### Computed gap between filled and empty levels and maximum atomic spin moment for point defects in crystals that contain oxygen

The table below gives the gap between filled and empty levels and maximum atomic spin moment of 6 point defects in crystals that contain oxygen, all calculated with PBE in VASP 6.6.1. These calculations start from structures relaxed earlier with PBEsol.

\begin{tabular}{lrrrr}
\hline
crystal & crystal structure & defect & gap between filled and empty levels (eV) & max. spin moment of an atom (μB) \\
\hline
GeO2 & I4\_1/amd & N-doped, cell of 30 atoms & 1.177 & 0.57 \\
Mg2Ti3O8 & P6\_3mc & Mg vacancy (4-fold site), cell of 25 atoms & 0.362 & 0.52 \\
V2O5 & Pmmn & V vacancy, cell of 27 atoms & 0.316 & 0.47 \\
ZnAl2O4 & spinel & H interstitial, cell of 29 atoms & 0.616 & 0.29 \\
BaAl2B2O7 & R32 & Ba vacancy, cell of 47 atoms & 0.000 & 0.15 \\
InCuO2 & R-3m & Hg-doped, cell of 28 atoms & 0.000 & 0.11 \\
\hline
\end{tabular}

In most cases a larger gap between filled and empty levels goes with a larger maximum atomic spin moment, although there are exceptions. Take the H interstitial in ZnAl2O4 and the Mg vacancy in Mg2Ti3O8, which do not fit: the gap between filled and empty levels of the H interstitial in ZnAl2O4 is larger (0.616 eV, against 0.362 eV for the Mg vacancy in Mg2Ti3O8), whilst its maximum atomic spin moment is smaller (0.29 μB, against 0.52 μB).